For 10 crystals that contain manganese we calculated the transverse speed of sound, elastic constant C12 and elastic constant C44 with SevenNet-0, using SevenNet, and the results are collected in the following table. It is worth keeping in mind that such calculations cannot tell us whether each of these crystals can be made, and a few exist only on paper.

```
crystal             transverse speed of sound (km/s)  C12 (GPa)  C44 (GPa)
MnCr4FeS8 (F-43m)                                2.5         31      26.72
CaMnS2 (R3m)                                     2.2         35       9.92
MnFe3Co2 (P-3m1)                                 2.6         38      56.36
MnAl3 (Cu3Au type)                               2.1         81      34.43
Mn5Al2 (R-3m)                                    2.9         82      47.48
MgMnO3 (R-3)                                     4.0        111      58.46
Mn2CuO3 (I4/mmm)                                 2.4        116      41.57
VMnAlCo (F-43m)                                  2.0        143      18.15
MnCoNi6 (P4/mmm)                                 2.7        150      86.05
MnFeCo4Ni2 (P3m1)                                2.8        151      70.71
```

On the whole, the elastic constant C44 goes up with the transverse speed of sound: where the transverse speed of sound is higher, the elastic constant C44 tends to be higher too. Not every pair fits. Mn5Al2 has a transverse speed of sound of 2.9 km/s and MnCoNi6 one of 2.7 km/s, so the transverse speed of sound of Mn5Al2 is higher, but the elastic constant C44 of Mn5Al2 is lower: 47.48 GPa, compared with 86.05 GPa for MnCoNi6. Of the crystals in the table, MgMnO3 has the highest transverse speed of sound, at 4.0 km/s, and VMnAlCo has the lowest transverse speed of sound, at 2.0 km/s.